We calculated the substitution energy and gap between filled and empty levels of 8 hydrogen-doped crystals with HSE06, using the unnamed plane-wave code, and collected the results in the table below.

| crystal | crystal structure | defect | substitution energy (eV) | gap between filled and empty levels (eV) |
|---|---|---|---|---|
| Ge | P6_3/mmc | H-doped, cell of 48 atoms | 2.60 | 0.00 |
| BaTiO3 | R3m | H-doped, cell of 35 atoms | 4.55 | 0.00 |
| SrSiO3 | cubic perovskite | H-doped, cell of 40 atoms | 5.75 | 1.47 |
| ZrSiO4 | I4_1/amd | H-doped, cell of 36 atoms | 6.64 | 1.17 |
| Y2Si2O7 | P2_1/m | H-doped, cell of 44 atoms | 6.80 | 2.08 |
| Ca2SiO4 | I4/mmm | H-doped, cell of 35 atoms | 6.88 | 1.09 |
| Si2N2O | Cmc2_1 | H-doped, cell of 60 atoms | 6.91 | 1.97 |
| MgAl2O4 | Cmcm | H-doped, cell of 70 atoms | 7.75 | 2.06 |

There is a clear tendency here. Where the gap between filled and empty levels is larger, the substitution energy is usually higher too. H-doped SrSiO3 and H-doped Ca2SiO4 run the other way. The gap between filled and empty levels of H-doped SrSiO3, at 1.47 eV, is larger than the 1.09 eV of H-doped Ca2SiO4, yet the substitution energy of H-doped SrSiO3 is lower, at 5.75 eV against 6.88 eV. The mean gap between filled and empty levels is 1.56 eV among the 5 crystals that contain silicon and 0.69 eV among the others. We consider neutral defects only. Atoms removed or added are exchanged with the pure elements.